## Table of lattice parameter a and density: crystals with the zinc-blende structure

Each row below is one of 12 crystals with the zinc-blende structure, with its lattice parameter a and density as calculated by Quantum ESPRESSO using AM05.

```
crystal  a (Å)  density (g/cm³)
SiC       4.36             3.21
ZnO       4.56             5.71
ZnS       5.36             4.20
SiGe      5.54             3.94
SrO       5.56             4.00
ZnSe      5.64             5.35
ZnTe      6.08             5.69
InAs      6.10             5.54
GeSn      6.12             5.56
GePb      6.33             7.33
HgTe      6.56             7.72
PbTe      7.25             5.85
```

If you sort by lattice parameter a, PbTe comes out on top with 7.25 Å, while SiC sits at the bottom with 4.36 Å. As a rule of thumb for this set, the larger the lattice parameter a, the higher the density, with some exceptions.

The trend does not hold for ZnSe and ZnO. ZnSe has a larger lattice parameter a than ZnO (5.64 Å and 4.56 Å). Its density of 5.35 g/cm³ is still lower than the 5.71 g/cm³ of ZnO. The lattice parameter a increases step by step through ZnO 4.56 Å, ZnS 5.36 Å, ZnSe 5.64 Å, ZnTe 6.08 Å, a series in which only one element changes, down a single group.